# Formation energy and lattice parameter a of crystals of space group P3m1 that contain bromine

Below you'll find the formation energy and lattice parameter a of 7 crystals of space group P3m1 that contain bromine. Everything was calculated in SIESTA at the LDA level.

| crystal | formation energy (eV/atom) | a (Å) |
|---|---|---|
| Li3Ag3BrF5 | −2.0049 | 3.00 |
| Li3Ag3H5Br | −0.2557 | 3.09 |
| TaBrN | −0.9408 | 3.22 |
| SiSbBr | −0.1037 | 3.93 |
| Zn2PBr | −0.3729 | 3.94 |
| Cu2SbBr | 0.0291 | 3.96 |
| Zn2BiBr | 0.0108 | 4.52 |

There's a general trend here: the larger the lattice parameter a, the higher the formation energy, more or less. One exception is TaBrN against Li3Ag3H5Br: TaBrN has the larger lattice parameter a (3.22 Å versus 3.09 Å), but its formation energy is lower, −0.9408 eV/atom versus −0.2557 eV/atom. Of all the crystals listed, Zn2BiBr comes out with the largest lattice parameter a, 4.52 Å, while Li3Ag3BrF5 has the smallest, 3.00 Å.